### Sulfur vacancies: maximum shift of a host atom, maximum atomic spin moment and defect formation energy

The table lists the maximum shift of a host atom, maximum atomic spin moment and defect formation energy of 7 sulfur vacancies. All values were calculated with PBE+D3(BJ) in GPAW.

| crystal | crystal structure | defect | max. shift of a host atom (Å) | max. spin moment of an atom (μB) | defect formation energy (eV) |
|---|---|---|---|---|---|
| WMo3Se2S6 | P3m1 | S vacancy (site 4 of 6), cell of 35 atoms | 0.08 | 0.0 | 3.3 |
| VWS4 | P-6m2 | S vacancy (next to 3 V), cell of 23 atoms | 0.52 | 0.0 | 2.1 |
| VMoSeS3 | P3m1 | S vacancy (site 3 of 3), cell of 23 atoms | 0.03 | 0.7 | 3.4 |
| TiSnSeS3 | P3m1 | S vacancy (site 3 of 3), cell of 23 atoms | 0.29 | 0.4 | 2.5 |
| VMoSe2S2 | P3m1 | S vacancy (next to 3 Mo), cell of 23 atoms | 0.03 | 0.7 | 3.5 |
| TaFeS4 | P-6m2 | S vacancy (next to 3 Ta), cell of 23 atoms | 0.29 | 1.4 | 3.2 |
| VMoS4 | P-6m2 | S vacancy (next to 3 Mo), cell of 23 atoms | 0.04 | 0.7 | 3.3 |

4 crystals in the table contain molybdenum. Their mean maximum shift of a host atom is 0.04 Å. The remaining crystals average 0.37 Å. Defect formation energy and maximum shift of a host atom tend to move in opposite directions. Where the defect formation energy is higher, the maximum shift of a host atom is usually smaller. Each defect is neutral. The energies are computed with the pure elements as the source and sink of exchanged atoms.